**Values of minimum optical phonon frequency, effective electron mass and lattice parameter a in crystals of space group P4mm that contain oxygen**

The table below lists the minimum optical phonon frequency, effective electron mass and lattice parameter a of 6 crystals of space group P4mm that contain oxygen, all calculated with PBE+D3(BJ) in Quantum ESPRESSO.

```
crystal,min. optical phonon at Γ (cm⁻¹),electron mass (mₑ),a (Å)
KBiO2,146.4,0.334,4.26
TlSbO2,79.3,0.304,3.81
NaBiO2,164.8,0.315,4.13
ZnPb3O4,29.8,0.452,4.01
LiAsO2,-94.1,0.439,3.65
LiBiO2,219.2,0.590,3.94
```

- Of the crystals in the table, LiBiO2 has the largest effective electron mass (0.590 mₑ) and TlSbO2 the smallest effective electron mass (0.304 mₑ).
- There is no clear pattern linking the minimum optical phonon frequency to the effective electron mass in these data.
- Look at LiBiO2 0.590 mₑ, NaBiO2 0.315 mₑ, KBiO2 0.334 mₑ, where just one element goes down the periodic table within its group. The effective electron mass does not move in one direction along the series.

In the phonon table, a negative frequency is how an imaginary frequency is listed. An imaginary frequency means that the structure is not stable in this form.